# Results on longitudinal speed of sound and maximum zone-centre phonon frequency without LO shift for crystals that contain cobalt

For 10 crystals that contain cobalt, longitudinal speed of sound and maximum zone-centre phonon frequency without LO shift were calculated with UPET at the PET-OMat-S level, and the results are collected below. As for the mean atomic mass, it is given by the formula rather than computed.

| crystal | longitudinal speed of sound (km/s) | max. phonon at Γ, no LO shift (cm⁻¹) | mean atomic mass (u) |
|---|---|---|---|
| Co3NiRuSi10 (Cm) | 6.7 | 402.83 | 41.2 |
| VCoSi2 (P4/mmm) | 6.3 | 397.26 | 41.5 |
| Co7NiSi8 (R3) | 7.4 | 435.01 | 43.5 |
| Li2CdCo6Si3 (Cmmm) | 5.8 | 427.60 | 47.0 |
| CoCu2 (CdI2 type) | 5.2 | 243.31 | 62.0 |
| Co7Ru (Cmm2) | 5.5 | 275.26 | 64.2 |
| Co6CuPd (Pmm2) | 5.4 | 294.09 | 65.4 |
| Co3Pd (P-6m2) | 5.5 | 279.28 | 70.8 |
| Co3Ni3Pt (R3m) | 5.5 | 275.09 | 78.3 |
| TaCo5 (C2/m) | 5.2 | 241.51 | 79.3 |

Of the crystals listed, 4 contain silicon. Their mean longitudinal speed of sound is 6.5 km/s, while the remaining ones average 5.4 km/s. In general, the maximum zone-centre phonon frequency without LO shift is higher where the longitudinal speed of sound is higher, with some exceptions. Against this trend, Co7Ru has a higher longitudinal speed of sound than Co6CuPd (5.5 km/s and 5.4 km/s), but its maximum zone-centre phonon frequency without LO shift of 275.26 cm⁻¹ is lower than the 294.09 cm⁻¹ of Co6CuPd.